Density, effective electron mass and band gap for a set of crystals of space group I4mm that contain chlorine

This table lists 8 crystals of space group I4mm that contain chlorine with their density, effective electron mass and band gap. All values were calculated with PBEsol in GPAW 26.7.0.

| crystal | density (g/cm³) | electron mass (mₑ) | band gap (eV) |
|---|---|---|---|
| Ba4ICl3F4 | 4.9 | 0.53 | 4.60 |
| Ba4I3ClF4 | 5.3 | 0.49 | 4.05 |
| LuYCl5F | 3.0 | 0.65 | 3.84 |
| Cs2SiCl5F | 3.2 | 0.66 | 3.69 |
| Rb2KAsCl5F | 2.8 | 0.87 | 3.44 |
| Cs2AlInBrCl5 | 3.6 | 0.40 | 2.42 |
| Cs2SnPbBrCl5 | 4.0 | 0.23 | 1.19 |
| Cs2Au2I5Cl | 5.8 | 0.16 | 0.40 |

Of all entries, Cs2Au2I5Cl has the highest density (5.8 g/cm³) and Rb2KAsCl5F the lowest (2.8 g/cm³). On the whole, effective electron mass and density move in opposite directions: where the effective electron mass is larger, the density tends to be lower. Against this tendency, Ba4ICl3F4 has a larger effective electron mass than Cs2AlInBrCl5 (0.53 mₑ against 0.40 mₑ) but a higher density (4.9 g/cm³ against 3.6 g/cm³). The 3 crystals that contain iodine have a mean density of 5.3 g/cm³. For the others, the mean is 3.3 g/cm³. Usually, PBEsol underestimates band gaps relative to measured ones.